## Calculated transverse speed of sound, elastic constant C11 and elastic constant C33 of crystals of space group I-4m2

The data set covers 16 crystals of space group I-4m2. Their transverse speed of sound, elastic constant C11 and elastic constant C33 are computed values, from PBE calculations run in VASP.

| crystal | transverse speed of sound (km/s) | C11 (GPa) | C33 (GPa) |
|---|---|---|---|
| Hg5Te3Se2 | 1.313 | 59.6 | 45.2 |
| Mg3Te2S | 2.060 | 64.6 | 45.6 |
| Cd3Te2S | 1.627 | 64.8 | 50.0 |
| Cd5Te2SeS2 | 1.696 | 69.7 | 53.0 |
| MgCd4TeS4 | 1.924 | 79.1 | 58.2 |
| CdHg4S5 | 1.547 | 78.4 | 61.7 |
| Zn3Te2S | 2.196 | 90.2 | 69.1 |
| AlGa2Sb3 | 2.438 | 89.8 | 73.6 |
| AlGa2SbAs2 | 2.742 | 110.6 | 87.8 |
| AlGa2As3 | 2.973 | 123.8 | 100.6 |
| AlGa2P3 | 3.801 | 153.8 | 124.5 |
| Ti3NiPt2Ge3 | 2.712 | 238.3 | 215.3 |
| TiWO4 | 3.575 | 511.5 | 220.8 |
| AlGa2N3 | 4.614 | 356.4 | 258.9 |
| ScNbSi2O8 | 4.901 | 371.6 | 446.8 |
| YTaSi2O8 | 4.123 | 372.9 | 460.4 |

In most cases, the entries with a higher elastic constant C33 are also those with a higher elastic constant C11. The trend does not hold for ScNbSi2O8 and TiWO4. Although ScNbSi2O8 has the higher elastic constant C33 of the two (446.8 GPa versus 220.8 GPa), its elastic constant C11 of 371.6 GPa is lower than that of TiWO4 (511.5 GPa).